### A computational survey of density and band gap in crystals that contain lead

For 9 crystals that contain lead, the density and band gap were determined by calculation. The method was LDA and the code was Quantum ESPRESSO.

| crystal | structure | density (g/cm³) | band gap (eV) |
|---|---|---|---|
| BaHf2PbO6 | P4/mmm | 9.72 | 3.53 |
| La3PbTe4 | Pm-3m | 7.28 | 0.00 |
| LaSnPb2 | P4/mmm | 10.18 | 0.00 |
| BaZr2PbO6 | Amm2 | 7.27 | 3.45 |
| PbTiO3 | cubic perovskite | 8.60 | 1.54 |
| Ba4Hf2TiPbO12 | I4/mmm | 8.20 | 2.15 |
| PbSO3 | P2_1/m | 6.89 | 3.36 |
| NbAlPb2O6 | Pmm2 | 8.82 | 1.35 |
| Y6AlPbC2 | P4/mmm | 5.94 | 0.00 |

Despite an almost identical density, at 7.28 g/cm³ for La3PbTe4 and 7.27 g/cm³ for BaZr2PbO6, the two crystals differ markedly in band gap: 0.00 eV against 3.45 eV. Within this set, the band gap shows no evident dependence on the density. Among the 6 crystals that contain oxygen, the mean band gap is 2.56 eV. The remaining crystals have a mean of 0.00 eV.